**Point defects in crystals that contain titanium: density of states near the Fermi level and distance to the site's neighbours**

The density of states near the Fermi level and distance to the site's neighbours of 14 point defects in crystals that contain titanium are shown below. They were computed with tblite 0.8.0 at the GFN1-xTB level.

| crystal | crystal structure | defect | DOS within 0.4 eV of the Fermi level (states/eV per atom) | mean distance to neighbours (Å) |
|---|---|---|---|---|
| TiO | Pm-3m | N-doped, cell of 24 atoms | 1.51 | 1.975 |
| Ti2O | CdI2 type | 12.5% W | 2.03 | 2.229 |
| Ti2CuS4 | spinel | Al-doped, cell of 28 atoms | 1.19 | 2.238 |
| TiS2 | – | 6.25% Ta, sheet | 1.58 | 2.392 |
| TiMoSe2S2 | P-6m2 | Sc-doped, cell of 24 atoms | 0.54 | 2.461 |
| ZrTiSe4 | – | 16.7% Al, sheet | 0.87 | 2.519 |
| Ti4O5 | I4/m | Cd-doped, cell of 36 atoms | 1.79 | 2.522 |
| Ti3SeS2 | P-6m2 | Hf-doped, cell of 24 atoms | 2.61 | 2.633 |
| TiMoSe4 | P-6m2 | 6.25% As | 0.76 | 2.642 |
| TiSe2 | – | 14.3% Sb, sheet | 0.86 | 2.654 |
| TiNbS4 | Cmmm | Cl-doped, cell of 24 atoms | 0.86 | 2.701 |
| TiS | WC type | Pb-doped, cell of 36 atoms | 2.50 | 2.785 |
| TiMoS4 | P-6m2 | Sb-doped, cell of 24 atoms | 0.69 | 2.805 |
| Ti2SeS | Imm2 | 12.5% Te | 3.30 | 2.885 |

The lowest density of states near the Fermi level is found for Sc-doped TiMoSe2S2, with 0.54 states/eV per atom. The highest is found for Ti2SeS with 12.5% Te, with 3.30 states/eV per atom. The density of states near the Fermi level does not follow the distance to the site's neighbours in any clear way here. The table holds 3 crystals that contain molybdenum. The mean density of states near the Fermi level is 0.66 states/eV per atom for these and 1.74 states/eV per atom for the rest.